For 10 crystals that contain niobium, we calculated the formation energies with PBE, using Quantum ESPRESSO 7.5. The results are collected in the following table. The mean atomic mass in the table is not a calculated result. It follows directly from the formula.

```
crystal              formation energy (eV/atom)  mean atomic mass (u)
TaNb4N5 (R-3m)                           −0.970                 62.26
NbV2IrO8 (C2/m)                          −2.046                 42.92
Nb2N (P-31m)                             −0.957                 66.61
Li4TaNb3Ge4O20 (Pm)                      −2.246                 34.31
Ta4NbWCN5 (Pm)                           −0.963                 90.22
TiNbW2O8 (Pmmm)                          −2.272                 53.04
Ti3NbO8 (P2/m)                           −2.897                 30.37
NbMo4 (Fmmm)                             −0.047                 95.34
NbCr2WN2 (P4/nmm)                        −0.456                 68.13
TaNb2V2N5 (R3m)                          −0.945                 53.87
```

Of all crystals here, Ti3NbO8 comes out with the lowest formation energy, −2.897 eV/atom. At the other end is NbMo4, with −0.047 eV/atom. Crystals with a higher mean atomic mass mostly have a higher formation energy as well. An exception: Ta4NbWCN5 has a mean atomic mass of 90.22 u and TaNb2V2N5 one of 53.87 u, so the mean atomic mass of Ta4NbWCN5 is higher. Even so, the formation energy of Ta4NbWCN5 (−0.963 eV/atom) is lower than that of TaNb2V2N5 (−0.945 eV/atom). Among the entries, 4 crystals contain oxygen. Their formation energy averages −2.365 eV/atom, and that of the other crystals −0.723 eV/atom. TiNbW2O8 has a mean atomic mass of 53.04 u and TaNb2V2N5 one of 53.87 u, nearly the same. The formation energy, however, comes out as −2.272 eV/atom for TiNbW2O8 and −0.945 eV/atom for TaNb2V2N5. A calculation of this kind doesn't tell us whether a crystal can be made. Some of the crystals listed here exist only on paper.